Point defects in crystals that contain vanadium: change in volume per atom and density of states near the Fermi level

The table lists the change in volume per atom and density of states near the Fermi level of 16 point defects in crystals that contain vanadium, calculated with PBE in the unnamed plane-wave code.

| crystal | crystal structure | defect | change in volume (%) | DOS within 0.4 eV of the Fermi level (states/eV per atom) |
|---|---|---|---|---|
| V3Co2NiSi3 | P3m1 | Pd-doped, cell of 36 atoms | 1.529 | 0.539 |
| Nb4V2C3 | C2/m | 25% W | 0.758 | 0.530 |
| VMoN2 | P6_3/mmc | Ni-doped, cell of 32 atoms | 0.534 | 0.468 |
| Hf2TiVN4 | P2/m | Sn-doped, cell of 32 atoms | 2.518 | 0.387 |
| VSiC2 | P3m1 | 12.5% Bi | 3.870 | 0.411 |
| V3Al3C4O4 | Pm | 25% F | 1.113 | 0.309 |
| V2H | C2/m | Bi-doped, cell of 36 atoms | 4.748 | 0.641 |
| V2In2S3O3 | C2 | 11.1% Cl | 1.723 | 0.359 |
| V2Si3C5 | P3m1 | Sb-doped, cell of 40 atoms | 2.179 | 0.393 |
| Ti3VSi2Ge2 | Pmmm | 12.5% Al, −1.6% biaxial strain in the (001) plane | 0.301 | 0.693 |
| V2MnFe | P4/mmm | 25% Cr | 0.067 | 0.756 |
| TiVSiGe | Pmm2 | 12.5% In | 2.051 | 0.726 |
| NbV2C3 | P-3m1 | 25% W | 2.642 | 0.491 |
| VW2N3 | Amm2 | 10% Sn | 2.417 | 0.481 |
| ScNb2VB4 | Amm2 | Ta-doped, cell of 32 atoms | 1.248 | 0.439 |
| NbVN2 | Pmm2 | Ni-doped, cell of 32 atoms | 0.395 | 0.290 |

With 0.756 states/eV per atom, the density of states near the Fermi level of V2MnFe with 25% Cr is the highest in the set. With 0.290 states/eV per atom, that of Ni-doped NbVN2 is the lowest. Sorting the crystals by change in volume per atom does not produce any clear ordering in density of states near the Fermi level. The mean density of states near the Fermi level is 0.602 states/eV per atom over the 3 entries that contain titanium and 0.470 states/eV per atom over all other entries.